Calculated mean nearest-neighbour distance and minimum direct gap of single layers that contain tellurium

The table that follows gathers 7 single layers that contain tellurium together with their mean nearest-neighbour distance and minimum direct gap. The values are not measured but calculated, with PBEsol+D3 as implemented in SIESTA.

```
crystal       mean nearest-neighbour distance (Å)  minimum direct gap (eV)
Ga2TeSe                                     2.500                    1.403
GaTe                                        2.550                    2.010
GaInTe2                                     2.679                    1.474
In2TeSe                                     2.737                    1.246
Bi2Sb2Te3Se3                                2.907                    1.140
BiSbTe3                                     3.052                    1.058
Bi2Te3                                      3.089                    1.291
```

I find that minimum direct gap and mean nearest-neighbour distance tend to move in opposite directions: where the minimum direct gap is larger, the mean nearest-neighbour distance is usually smaller. A counterexample: Bi2Te3 (minimum direct gap 1.291 eV, mean nearest-neighbour distance 3.089 Å) and Bi2Sb2Te3Se3 (minimum direct gap 1.140 eV, mean nearest-neighbour distance 2.907 Å). The minimum direct gap of Bi2Te3 is larger, yet its mean nearest-neighbour distance is larger. If I take only the 3 crystals that contain gallium, the mean minimum direct gap comes to 1.629 eV. The remaining crystals give a mean of 1.184 eV.